**Volume per atom, formation energy, density and net spin moment per atom of crystals that contain chromium**

Below are 6 crystals that contain chromium. The columns give their volume per atom, formation energy, density and net spin moment per atom. These values come from PBEsol calculations in VASP 6.6.1. Calculations of this kind do not show whether all of these crystals can be made. Some exist only on paper.

| crystal | structure | volume per atom (Å³) | formation energy (eV/atom) | density (g/cm³) | net moment per atom (μB) |
|---|---|---|---|---|---|
| Mg4Cr4P4Br3Cl | Imm2 | 23.8 | -0.303 | 3.07 | 1.00 |
| VCrO3 | R3c | 9.8 | -2.128 | 5.14 | 1.00 |
| NbCrO4 | I4_1md | 10.7 | -2.460 | 5.41 | 0.50 |
| BaCrSb2 | I4/mmm | 28.8 | -0.392 | 6.25 | 0.00 |
| NbCrMoN3 | Imm2 | 9.7 | -0.726 | 8.09 | 0.45 |
| CrW2CN2 | Imm2 | 9.7 | -0.143 | 13.13 | 0.41 |

CrW2CN2 has the highest density in the table, at 13.13 g/cm³. Mg4Cr4P4Br3Cl has the lowest, at 3.07 g/cm³. The density mostly falls as the net spin moment per atom grows. A few crystals may break this pattern. An exception: NbCrMoN3 has a net spin moment per atom of 0.45 μB, above the 0.00 μB of BaCrSb2. Its density, 8.09 g/cm³, is higher than the 6.25 g/cm³ of BaCrSb2.